### Calculated minimum optical phonon frequency, maximum zone-centre phonon frequency without LO shift and elastic constant C44 of crystals that contain gallium

Here are 10 crystals that contain gallium, each with its minimum optical phonon frequency, maximum zone-centre phonon frequency without LO shift and elastic constant C44 as calculated with SG4 in VASP.

| crystal | structure | min. optical phonon at Γ (cm⁻¹) | max. phonon at Γ, no LO shift (cm⁻¹) | C44 (GPa) |
|---|---|---|---|---|
| Ga2In5Sb7 | R3m | 19 | 203 | 19 |
| GaAgHg2Te4 | I-42m | 22 | 195 | 21 |
| Zn2GaAgTe4 | I-42m | 38 | 207 | 27 |
| Ga3InSb4 | P-43m | 39 | 209 | 31 |
| Al4GaSb2As3 | I-4m2 | 43 | 361 | 43 |
| Al4GaAs3P2 | I-4m2 | 70 | 429 | 53 |
| Al4GaAs3N2 | I-4m2 | 59 | 513 | 54 |
| Ga3CuP2S2 | P-4m2 | 67 | 384 | 54 |
| Sc2GaAg | P4/mmm | 15 | 243 | 63 |
| Sc2AlGa | P4/mmm | 37 | 334 | 85 |

Of all entries, Sc2AlGa has the highest elastic constant C44 (85 GPa) and Ga2In5Sb7 the lowest elastic constant C44 (19 GPa). There is a clear tendency here. Where the elastic constant C44 is higher, the maximum zone-centre phonon frequency without LO shift is usually higher too. Compare Sc2GaAg and Al4GaAs3P2. The elastic constant C44 is 63 GPa for Sc2GaAg and 53 GPa for Al4GaAs3P2, so Sc2GaAg has the higher elastic constant C44. Still, its maximum zone-centre phonon frequency without LO shift of 243 cm⁻¹ is lower than the 429 cm⁻¹ of Al4GaAs3P2.